### Table of density, volume per atom and band gap for crystals that contain sodium

For 14 crystals that contain sodium, density, volume per atom and band gap as calculated with LDA using SIESTA. Mean atomic mass follows from the formula, not from the calculations.

```
crystal                density (g/cm³)  volume per atom (Å³)  band gap (eV)  mean atomic mass (u)
NaAg2 (cubic Laves)                6.8                  19.4            0.0                 79.58
NaBiTe2 (P4/mmm)                   6.7                  30.4            0.0                121.79
NaBiF4 (R-3m)                      6.0                  14.2            4.3                 51.33
BaNaNb2O6 (P4/mmm)                 5.8                  12.7            0.0                 44.21
NaAgO (P4/mmm)                     5.6                  14.5            0.0                 48.95
NaBiS2 (P4/mmm)                    5.5                  22.3            0.0                 74.02
NaNbO3 (R3m)                       4.5                  12.1            1.9                 32.78
NaLi2Te3 (P-62m)                   4.4                  26.3            0.0                 69.94
NaAlO2 (R-3m)                      3.7                   9.1            5.3                 20.49
NaYS2 (R-3m)                       3.4                  21.2            2.0                 44.00
NaAlGe (half-Heusler)              3.3                  20.3            0.3                 40.87
NaPN2 (I-42d)                      3.2                  10.6            4.5                 20.49
NaLiMg2F6 (Amm2)                   3.2                  10.0            7.0                 19.25
Na6Cr2BrClO8 (P4mm)                2.9                  15.2            2.7                 26.96
```

Mostly, a crystal with a higher mean atomic mass has a smaller band gap. Against the trend, NaBiF4 has a higher mean atomic mass than NaAlGe, 51.33 u against 40.87 u, while its band gap of 4.3 eV is larger than the 0.3 eV of NaAlGe.